Table of density, mean nearest-neighbour distance and bulk modulus for crystals that contain magnesium

The table lists density, mean nearest-neighbour distance and bulk modulus for 10 crystals that contain magnesium, calculated with SevenNet-l3i5 in SevenNet 0.13.0. Mean atomic mass comes from the formula, not from the calculations.

```
crystal,density (g/cm³),mean nearest-neighbour distance (Å),mean atomic mass (u),bulk modulus (GPa)
MgZn3Si4N8 (R-3m),5.236,2.0005,27.80,246.4
Mg5Zn2O7 (R-3m),4.408,2.1309,26.02,150.1
MgZn2CdO4 (Amm2),4.893,2.0163,41.43,103.2
Mg2FeNiF8 (Immm),3.717,2.0150,26.26,100.7
MgZnCd2Hg2O6 (Cm),7.081,2.0997,67.64,95.0
YMg4NbO8 (I-4),3.286,1.9261,29.07,80.8
Mg5TeS4 (I4/m),3.210,2.5416,37.74,65.6
Mg6BiSbAs2 (Ama2),3.786,2.7325,62.64,37.2
MgZnHg2Te4 (I-4),6.041,2.7529,125.16,36.5
Mg7ZnCd2Te10 (Pm),4.183,2.7984,86.82,33.0
```

MgZn3Si4N8 has the highest bulk modulus in the table, 246.4 GPa, and Mg7ZnCd2Te10 the lowest, 33.0 GPa. As a rule, the entries with higher bulk moduli show lower mean atomic masses. Compare MgZn2CdO4 with YMg4NbO8: bulk modulus 103.2 GPa and 80.8 GPa, mean atomic mass 41.43 u and 29.07 u. Here the higher bulk modulus comes with the higher mean atomic mass. With bulk moduli of 37.2 GPa and 36.5 GPa, Mg6BiSbAs2 and MgZnHg2Te4 are almost equal in bulk modulus, while their mean atomic masses of 62.64 u and 125.16 u differ clearly.